## Table of maximum zone-centre phonon frequency without LO shift, mean nearest-neighbour distance and density for crystals that contain tin

The table lists the maximum zone-centre phonon frequency without LO shift, mean nearest-neighbour distance and density of 12 crystals that contain tin. All values were calculated with MACE-MPA-0 in MACE.

| crystal | structure | max. phonon at Γ, no LO shift (cm⁻¹) | mean nearest-neighbour distance (Å) | density (g/cm³) |
|---|---|---|---|---|
| Cd7Sn | P4/mmm | 107.01 | 3.180 | 8.0 |
| In2Au2SnSb | P-4m2 | 125.76 | 2.922 | 9.3 |
| AgAuSn8 | C222 | 127.01 | 2.906 | 7.9 |
| CoCu5Sn2 | Pmm2 | 208.90 | 2.601 | 9.1 |
| Ni3Ag2Sn2 | Cm | 214.87 | 2.555 | 8.7 |
| ScNbSn4 | I422 | 240.53 | 2.965 | 7.1 |
| AlAgSnTe4 | I-4 | 280.54 | 2.705 | 5.2 |
| Si3Sn5 | P-43m | 292.39 | 2.646 | 4.8 |
| BaCaSn2O6 | Imm2 | 690.29 | 2.175 | 6.1 |
| SrZrHfSnO6 | R3m | 780.87 | 2.131 | 6.4 |
| KYSn2O6 | Fm-3m | 813.63 | 2.203 | 5.7 |
| Sc2SiSnO7 | Cm | 984.07 | 1.835 | 4.0 |

As a rule, the maximum zone-centre phonon frequency without LO shift is lower in the crystals whose density is higher. The rule is not strict. Not every pair follows the trend. Take SrZrHfSnO6 and AlAgSnTe4, with a density of 6.4 g/cm³ and 5.2 g/cm³. The maximum zone-centre phonon frequency without LO shift values are 780.87 cm⁻¹ and 280.54 cm⁻¹. So the maximum zone-centre phonon frequency without LO shift of SrZrHfSnO6 is higher, against the trend. Likewise, CoCu5Sn2 does not follow the trend when set beside Cd7Sn. It has a higher density (9.1 g/cm³ against 8.0 g/cm³). Yet its maximum zone-centre phonon frequency without LO shift is higher (208.90 cm⁻¹ against 107.01 cm⁻¹). Of all the crystals, In2Au2SnSb has the highest density. It is 9.3 g/cm³. At the other end stands Sc2SiSnO7, with 4.0 g/cm³. Take the 4 crystals that contain oxygen. Their density is 5.5 g/cm³ on average. The remaining crystals average 7.5 g/cm³.

The calculations say nothing about whether each crystal can actually be made. Some of them exist only on paper.